The table below lists the calculated electron affinity and band gap of 10 films with (11-20) faces that contain nitrogen. All values were obtained with HSEsol in VASP. Structural relaxation had been done separately, with PBE, prior to the calculations reported here.

```
crystal           crystal structure   film  electron affinity (eV)  band gap (eV)
BN(11-20)                  wurtzite  5.1 Å                     2.2          5.306
Al2InP2N(11-20)                P3m1  3.7 Å                     3.5          2.808
Sc2AlInN4(11-20)               P3m1  3.5 Å                     2.4          2.778
Al2PN(11-20)                   P3m1  7.0 Å                     3.5          2.332
ScAlGaN3(11-20)                P3m1  9.2 Å                     3.0          2.102
InN(11-20)                 wurtzite  3.6 Å                     4.3          1.968
AlGaPN(11-20)                   R3m  5.3 Å                     4.4          1.556
ScInN2(11-20)                  R-3m  9.9 Å                     3.6          1.286
HgSnPN(11-20)                  P3m1  7.9 Å                     4.5          1.272
B2PN(11-20)                     R3m  7.3 Å                     4.5          1.060
```

- There is a general tendency for the electron affinity to be smaller in crystals whose band gap is larger.
- Against this trend, Al2InP2N(11-20) has a larger band gap than ScAlGaN3(11-20) (2.808 eV versus 2.102 eV), and still the electron affinity of Al2InP2N(11-20) is larger: 3.5 eV against 3.0 eV.
- The mean electron affinity is 3.1 eV for the crystals outside the group of 5 that contain phosphorus, and 4.1 eV within that group.